Band gaps across crystals that contain boron

Here are the band gaps of 12 crystals that contain boron, as obtained from r2SCAN calculations with GPAW. All geometries come from an earlier relaxation with rev-vdW-DF2. The calculations do not produce the mean atomic mass. It is taken from the formula.

<table>
<tr><th>crystal</th><th>structure</th><th>mean atomic mass (u)</th><th>band gap (eV)</th></tr>
<tr><td>ScBN2</td><td>P-6m2</td><td>20.95</td><td>0.0</td></tr>
<tr><td>B6AsN5</td><td>R32</td><td>17.48</td><td>2.0</td></tr>
<tr><td>BN</td><td>wurtzite</td><td>12.41</td><td>5.7</td></tr>
<tr><td>B6SbN5</td><td>R32</td><td>21.39</td><td>1.1</td></tr>
<tr><td>BSbN2</td><td>P-6m2</td><td>40.15</td><td>0.0</td></tr>
<tr><td>AlGa2BN4</td><td>P-6m2</td><td>29.16</td><td>1.8</td></tr>
<tr><td>InB5As6</td><td>Amm2</td><td>51.53</td><td>0.0</td></tr>
<tr><td>BAs</td><td>P6_3/mmc</td><td>42.87</td><td>0.0</td></tr>
<tr><td>BP</td><td>Fmm2</td><td>20.89</td><td>0.2</td></tr>
<tr><td>AlB3PN3</td><td>Imm2</td><td>16.55</td><td>1.5</td></tr>
<tr><td>GaBP2</td><td>P-6m2</td><td>35.62</td><td>1.1</td></tr>
<tr><td>Ga2B2PN3</td><td>Pmm2</td><td>29.26</td><td>1.6</td></tr>
</table>

There is a tendency for the mean atomic mass to be lower where the band gap is larger. An exception to this is GaBP2 compared with ScBN2. Its band gap is larger (1.1 eV against 0.0 eV), and still its mean atomic mass (35.62 u) is higher than that of ScBN2 (20.95 u). A further exception is Ga2B2PN3 compared with BP. Its band gap is larger (1.6 eV vs. 0.2 eV), while its mean atomic mass is higher (29.26 u vs. 20.89 u). Of these crystals, 8 contain nitrogen. Their mean band gap is 1.7 eV, while the others have a mean of 0.3 eV.